This entry gives the calculated density, volume per atom and formation energy for 15 crystals that contain gallium, obtained with PBE in the unnamed code. The formula gives the mean atomic mass directly. It is not an outcome of the calculations.

```
crystal       structure  mean atomic mass (u)  density (g/cm³)  volume per atom (Å³)  formation energy (eV/atom)
Sc3Zn2GaO8         R-3m                 33.10             4.64                  11.8                     -2.5918
Ba3Ca3GaBiO2      P-4m2                 84.29             5.07                  27.6                     -1.3661
Al3Ga2BN6          P3m1                 26.27             4.24                  10.3                     -0.8350
Al2Ga3InP6           P1                 46.98             3.59                  21.7                     -0.4587
Al3Ga2Sb2P3         R3m                 55.68             3.80                  24.3                     -0.3156
AlGa4In3As8          Pm                 78.11             5.03                  25.8                     -0.3100
Ga3InAs4           Amm2                 77.96             5.14                  25.2                     -0.3022
GaIn3As4            R3m                 89.23             5.26                  28.1                     -0.2470
Ga4PN3            P-43m                 43.99             5.29                  13.8                     -0.2374
GaAuGeTe3Se          P1                114.44             6.23                  30.5                     -0.2009
Ga4Sb3As           Amm2                 89.89             5.25                  28.4                     -0.1883
GaIn5Sb6             Cm                114.53             5.38                  35.4                     -0.1240
GaIn2N3          Cmc2_1                 56.90             6.51                  14.5                     -0.0338
Zn6GaSb           P-6m2                 72.97             6.65                  18.2                      0.1242
Ga2Si3Ge           F222                 49.39             4.74                  17.3                      0.2295
```

At 35.4 Å³, the volume per atom of GaIn5Sb6 is the largest in the table. The smallest volume per atom belongs to Al3Ga2BN6, with 10.3 Å³. In most pairs of crystals, the one with the larger volume per atom also has the higher mean atomic mass. Al2Ga3InP6 runs against this trend. Its volume per atom is larger than that of GaIn2N3 (21.7 Å³ against 14.5 Å³), yet its mean atomic mass is lower (46.98 u against 56.90 u). A mean volume per atom of 12.9 Å³ holds for the 3 crystals that contain nitrogen, against 24.5 Å³ for the rest.